We calculate the density, mean nearest-neighbour distance and formation energy of 12 crystals that contain tantalum with PBE, running VASP, and collect the results in this table. The formula alone fixes the mean atomic mass, so this column is not a calculated result.

```
crystal,structure,density (g/cm³),mean atomic mass (u),mean nearest-neighbour distance (Å),formation energy (eV/atom)
Ti2TaNbN4,P2/m,8.654,53.2,2.15,-1.36
HfTa3C4,C2/m,13.882,96.2,2.24,-0.76
Ta3Nb3C5N,C2,10.205,74.6,2.14,-0.33
TiTa2N3,P-6,11.139,75.3,2.07,-1.29
TiTa2VO8,Imm2,7.144,49.1,1.99,-2.76
Ta4VWC6,P3m1,13.250,85.9,2.20,-0.46
HfTaO4,R-3m,10.967,70.6,2.18,-2.87
Li2TaOsO6,R3,7.540,48.1,1.97,-1.98
TiTaN2,P-6,9.667,64.2,2.07,-1.32
TaBiSe4,Cm,6.699,117.6,2.64,-0.43
Ti2TaCo3Ge3,Amm2,8.891,74.6,2.47,-0.51
Ta2Nb2MoC5,Imm2,10.543,70.4,2.22,-0.48
```

The mean nearest-neighbour distance ranges from 1.97 Å for Li2TaOsO6 to 2.64 Å for TaBiSe4. In most cases, a crystal whose mean nearest-neighbour distance is larger also has a higher mean atomic mass. The tendency does not hold for Ta2Nb2MoC5 and TiTa2N3. Although Ta2Nb2MoC5 has a larger mean nearest-neighbour distance (2.22 Å, against 2.07 Å for TiTa2N3), its mean atomic mass of 70.4 u is lower than the 75.3 u of TiTa2N3. These calculations do not show whether all of these crystals can be made, and some exist only on paper.